Band gaps for a set of crystals of space group P2_1/m

Listed below are 11 crystals of space group P2_1/m with their band gaps. The values were calculated in VASP at the r2SCAN level. The geometries used here came from an earlier relaxation with PBE+D3(BJ). No calculation was needed for the mean atomic mass, which followed from the formula.

```
crystal	mean atomic mass (u)	band gap (eV)
SbPO4	36.12	4.390
TaVO5	44.56	2.065
TiSeS	52.97	0.000
Sn2SeS3	68.76	1.127
GeSnSe2S2	68.90	0.620
SnSeS	76.58	0.920
BiSbS3	85.38	0.692
HgBiO2	110.39	0.000
BiSbSe3	113.53	0.196
Bi2TeSeS	131.32	0.430
WMoTe4	131.70	0.000
```

Crystals with a higher mean atomic mass mostly had a smaller band gap. The tendency did not hold for BiSbS3 and TiSeS. BiSbS3 had a mean atomic mass of 85.38 u and a band gap of 0.692 eV, while TiSeS had 52.97 u and 0.000 eV, so the higher mean atomic mass came with the larger band gap. A further exception was found for Bi2TeSeS and HgBiO2: Bi2TeSeS had the higher mean atomic mass (131.32 u against 110.39 u), yet its band gap was larger than that of HgBiO2 (0.430 eV against 0.000 eV). Averaged over the 3 crystals that contain oxygen, the band gap was 2.152 eV. For the rest it was 0.498 eV.